Below are 11 films that contain zinc. For each one, the table gives minimum direct gap, surface energy and ionisation energy. The values come from PBEsol calculations in VASP.

| crystal | crystal structure | film | minimum direct gap (eV) | surface energy (J/m²) | ionisation energy (eV) |
|---|---|---|---|---|---|
| Zn5SeS4(11-20) | R3m | 3.8 Å | 2.887 | 0.38 | 6.056 |
| ZnBeO2(110) | I-42d | 7.5 Å | 2.872 | 1.26 | 6.309 |
| ZnCdTe2(11-20) | R3m | 8.8 Å | 1.621 | 0.26 | 5.258 |
| Mg2Zn3CdO6(10-10) | P31m | 9.9 Å | 1.567 | 1.19 | 5.775 |
| Mg2ZnO3(001) | Immm | 9.0 Å | 1.338 | 2.19 | 4.356 |
| ZnCd2Te3(010) | Imm2 | 13.5 Å | 1.284 | 0.28 | 5.158 |
| Zn3CdHgSe5(100) | Imm2 | 6.2 Å | 1.217 | 0.37 | 5.333 |
| ZnTl2GeSe4(100) | I-42m | 7.9 Å | 0.972 | 0.19 | 5.710 |
| CaZn2SbAs(11-20) | P3m1 | 8.5 Å | 0.739 | 0.58 | 4.113 |
| ZnPtAs2(11-20) | R3m | 4.0 Å | 0.636 | 0.38 | 4.943 |
| ZnTe(11-20) | P6_422 | 7.8 Å | 0.582 | 0.58 | 4.392 |

Compare minimum direct gap and ionisation energy. In most cases, the crystal with the larger minimum direct gap also has the higher ionisation energy. Mg2ZnO3(001) and ZnTl2GeSe4(100) are one exception. The minimum direct gap of Mg2ZnO3(001) is larger (1.338 eV against 0.972 eV). But its ionisation energy is lower (4.356 eV against 5.710 eV). The largest minimum direct gap in the table belongs to Zn5SeS4(11-20). The smallest belongs to ZnTe(11-20).